Calculated formation energy and minimum direct gap of crystals of four elements

The table lists the formation energy and minimum direct gap of 18 crystals of four elements. All values were calculated with WC in SIESTA 5.4.2.

| crystal | structure | formation energy (eV/atom) | minimum direct gap (eV) |
|---|---|---|---|
| Sc2AlGaO6 | Cm | -3.087 | 3.79 |
| ZnCdGeO4 | Imma | -1.417 | 0.49 |
| Ga2In2AsP3 | Pmm2 | -0.263 | 0.55 |
| NaZr2BiO6 | P4/mmm | -2.633 | 2.37 |
| BiSbAs2O10 | P-1 | -0.962 | 0.98 |
| Y2Si3N4O3 | P-42_1m | -2.321 | 3.39 |
| Si2GeSnO8 | Cmm2 | -2.185 | 1.86 |
| Sr2MgB2Se6 | C2/m | -1.026 | 1.22 |
| Ba2LaTaO6 | C2/m | -3.279 | 3.66 |
| LaY2ScO6 | P3m1 | -3.695 | 3.71 |
| ZrHf2Pb3O9 | Pmm2 | -2.671 | 2.50 |
| GaInAsP | Pmm2 | -0.258 | 0.23 |
| GaCd2CuS4 | Cm | -0.560 | 0.18 |
| BaHfO2F2 | R3m | -3.619 | 4.65 |
| MgSnTeSe | R3m | -0.717 | 0.70 |
| CsKHfF6 | P3m1 | -3.693 | 7.46 |
| ZnCdSeS | P3m1 | -0.606 | 0.69 |
| Sc2AlBiO6 | R3 | -2.949 | 2.47 |

GaInAsP shows the highest formation energy in the table, with -0.258 eV/atom. LaY2ScO6 lies at the other end, with -3.695 eV/atom. Where the formation energy is higher, the minimum direct gap is usually smaller. MgSnTeSe runs against this tendency when compared with ZnCdGeO4. Its formation energy is higher, with -0.717 eV/atom as opposed to -1.417 eV/atom. Its minimum direct gap, however, is larger, with 0.70 eV as opposed to 0.49 eV. With -3.695 eV/atom and -3.693 eV/atom, the formation energies of LaY2ScO6 and CsKHfF6 are close. Their minimum direct gaps of 3.71 eV and 7.46 eV are not. The mean formation energy is -0.494 eV/atom over the 3 crystals that contain arsenic. Over all other crystals it is -2.297 eV/atom.